For 11 films that contain oxygen, the ionisation energy, electron affinity and band gap were computed with LDA, using SIESTA. The results are given in the table. All structures used here were first relaxed with HSE06.

```
crystal            crystal structure    film  ionisation energy (eV)  electron affinity (eV)  band gap (eV)
TaGaO4(001)                     P2/c   5.0 Å                    7.13                   4.408           2.72
ZrGeO4(101)                   I4_1/a   4.4 Å                    7.12                   4.021           3.09
HfO2(101)                   P4_2/nmc   8.8 Å                    7.04                   2.992           4.05
ScTaO4(110)                     P2/c   3.7 Å                    7.01                   3.436           3.58
BaMoO4(001)                   I4_1/a  12.6 Å                    6.86                   2.901           3.96
ZnGeO3(10-11)                    R-3   4.1 Å                    6.41                   4.147           2.26
TaNO(110)                     P2_1/c  10.5 Å                    5.52                   3.811           1.71
CuScO2(11-20)                   R-3m   9.6 Å                    4.74                   2.330           2.41
K2Ge2Pb2O7(10-10)                P-3  10.0 Å                    4.62                   2.315           2.31
SrO2(100)                       Cmcm   5.2 Å                    3.83                   0.626           3.20
SrCa4O5(010)                    C2/m   5.1 Å                    2.89                   1.429           1.46
```

Crystals with a higher ionisation energy mostly have a larger electron affinity as well, though this is a tendency and not a strict rule. The trend does not hold for HfO2(101) and ZnGeO3(10-11). The ionisation energy is 7.04 eV for HfO2(101) and 6.41 eV for ZnGeO3(10-11), while the electron affinity is 2.992 eV and 4.147 eV respectively, so the electron affinity of HfO2(101) is smaller. Another exception is found for BaMoO4(001) and TaNO(110). With 6.86 eV, BaMoO4(001) has a higher ionisation energy than TaNO(110) with 5.52 eV, while the electron affinity of BaMoO4(001) (2.901 eV) is smaller than that of TaNO(110) (3.811 eV). Looking at the ionisation energy column, the largest value is 7.13 eV for TaGaO4(001) and the smallest is 2.89 eV for SrCa4O5(010).